# Mean nearest-neighbour distance, effective electron mass and layer spacing of sheets that contain indium

Listed below are the mean nearest-neighbour distance, effective electron mass and layer spacing of 8 sheets that contain indium. The values were calculated with VASP at the PBE+D3(BJ) level.

| crystal | form | mean nearest-neighbour distance (Å) | electron mass (mₑ) | layer spacing (Å) |
|---|---|---|---|---|
| GaIn3Se3S | 2 layers | 2.540 | 0.165 | 8.1979 |
| GaIn5Te2Se4 | 2 layers | 2.665 | 0.142 | 8.3949 |
| In6Se5S | 2 layers | 2.621 | 0.163 | 8.2963 |
| InS | 2 layers | 2.534 | 0.221 | 8.0592 |
| In3Se2S | 2 layers | 2.599 | 0.173 | 8.2616 |
| GaInSe2 | 4 layers | 2.573 | 0.144 | 8.1481 |
| YInSe2S | 2 layers | 2.703 | 0.468 | 9.2701 |
| In3TeSeS | 2 layers | 2.636 | 0.167 | 8.5045 |

The upper end of the effective electron mass range is occupied by YInSe2S (0.468 mₑ) and the lower end by GaIn5Te2Se4 (0.142 mₑ). The effective electron mass and the layer spacing of the listed crystals do not appear to be correlated in any clear way.